Computed elastic constant C12 and elastic constant C13 of crystals of space group R3m that contain sulfur

This memo covers 16 crystals of space group R3m that contain sulfur. For each one the table gives elastic constant C12 and elastic constant C13, as calculated with SevenNet-0 in SevenNet.

```json
[
  {"crystal": "ZnHgTeS", "C12 (GPa)": 31.15, "C13 (GPa)": 33.0},
  {"crystal": "AlGa3Cd4As4S4", "C12 (GPa)": 34.56, "C13 (GPa)": 37.8},
  {"crystal": "MgPbSeS", "C12 (GPa)": 39.93, "C13 (GPa)": 44.9},
  {"crystal": "Al3GaCd4As4S4", "C12 (GPa)": 35.89, "C13 (GPa)": 39.4},
  {"crystal": "NaGdSeS", "C12 (GPa)": 26.23, "C13 (GPa)": 21.9},
  {"crystal": "Mg4Zn4Se3S5", "C12 (GPa)": 43.69, "C13 (GPa)": 36.1},
  {"crystal": "VSn3TeS7", "C12 (GPa)": 20.65, "C13 (GPa)": 21.1},
  {"crystal": "CaMnS2", "C12 (GPa)": 35.44, "C13 (GPa)": 30.9},
  {"crystal": "MnZnS2", "C12 (GPa)": 50.08, "C13 (GPa)": 45.4},
  {"crystal": "CdHgTeS", "C12 (GPa)": 29.33, "C13 (GPa)": 29.7},
  {"crystal": "Mg4TeSeS2", "C12 (GPa)": 33.46, "C13 (GPa)": 28.1},
  {"crystal": "MgZn4S5", "C12 (GPa)": 51.24, "C13 (GPa)": 41.4},
  {"crystal": "Zn3CdHgS5", "C12 (GPa)": 45.03, "C13 (GPa)": 39.7},
  {"crystal": "CdPbSeS", "C12 (GPa)": 50.79, "C13 (GPa)": 43.8},
  {"crystal": "MoSn3TeS7", "C12 (GPa)": 19.42, "C13 (GPa)": 19.4},
  {"crystal": "Mg2SeS", "C12 (GPa)": 36.19, "C13 (GPa)": 31.8}
]
```

Sorting by elastic constant C13 mostly sorts by elastic constant C12 as well: crystals with a higher elastic constant C13 generally show a higher elastic constant C12. The trend breaks for AlGa3Cd4As4S4 and Mg2SeS. With 37.8 GPa against 31.8 GPa, the elastic constant C13 of AlGa3Cd4As4S4 is higher, while its elastic constant C12 of 34.56 GPa is lower than the 36.19 GPa of Mg2SeS. Likewise, ZnHgTeS has a higher elastic constant C13 than CaMnS2 (33.0 GPa against 30.9 GPa), but an elastic constant C12 that is lower (31.15 GPa against 35.44 GPa). Crystals that contain tellurium (5 of them) average 26.3 GPa in elastic constant C13, compared with 37.6 GPa for the remainder.